## Computed minimum direct gap and ionisation energy for films that contain silicon

Below are PBE values of minimum direct gap and ionisation energy for 11 films that contain silicon, all calculated with Quantum ESPRESSO 7.5. The structures had been relaxed with PBEsol before these calculations.

```
crystal,crystal structure,film,minimum direct gap (eV),ionisation energy (eV)
Si3GeH(010),–,"13 Å, H-capped, H at the surface",0.7,4.5
Si15Sb2N18(0001),–,"7 Å, Sb at the surface",1.6,5.2
Zr3Si3Se4O8(001),–,"8 Å, Se at the surface",0.8,4.7
SiGe(10-10),wurtzite,"16.9 Å, H-capped",0.6,4.3
Si3Br(111),–,"9 Å, H-capped, Br at the surface",1.5,5.3
MgSiO3(100),–,"10 Å, Si at the surface",3.3,6.5
SiGeN2O(100),–,"10 Å, N at the surface",3.1,6.7
SiGeO4(010),Cmmm,12.3 Å,2.3,7.8
SiGe2C(11-20),P3m1,7.1 Å,0.2,4.4
Al2SiO5(001),Cmcm,4.5 Å,2.9,5.2
Si2Ge2SbN3O2(100),–,"10 Å, Sb at the surface",1.1,4.5
```

The minimum direct gap is usually larger where the ionisation energy is higher. Compared with MgSiO3(100), SiGeO4(010) has a higher ionisation energy (7.8 eV versus 6.5 eV) and yet a smaller minimum direct gap (2.3 eV versus 3.3 eV). Si3Br(111) and Al2SiO5(001) nearly match in ionisation energy (5.3 eV, 5.2 eV) but not in minimum direct gap (1.5 eV, 2.9 eV). Of all entries, MgSiO3(100) has the largest minimum direct gap, at 3.3 eV, and SiGe2C(11-20) the smallest minimum direct gap, at 0.2 eV. A mean minimum direct gap of 2.2 eV holds for the 6 crystals that contain oxygen, compared with 0.9 eV for the remaining ones.